For 11 crystals that contain germanium, the table reports the minimum direct gaps, computed at the r2SCAN level in VASP. Prior to these calculations, all structures had been relaxed using r2SCAN+rVV10. The mean atomic mass is determined by the formula and is therefore independent of the method used.

```
crystal	structure	minimum direct gap (eV)	mean atomic mass (u)
Mg2ZnGe3O6	Pm	1.97	36
AlGeTe3	P-31m	1.50	96
Ge2Sn2Se3S	Pm	0.98	81
ScGe2SbS5	P3m1	0.92	52
Ge2TeSe	Pmn2_1	0.84	88
Ge2Bi2Te5	P-3m1	0.81	133
Ge3PbTe4	Pm	0.76	117
GeBiSb3Te7	P3m1	0.46	128
GaGeTe3	P-31m	0.44	105
SiGe3	Imm2	0.38	61
GeSb2S4	R3m	0.25	63
```

The values of the mean atomic mass and of the minimum direct gap appear unrelated across these crystals. Values of the minimum direct gap lie between 0.25 eV, for GeSb2S4, and 1.97 eV, for Mg2ZnGe3O6.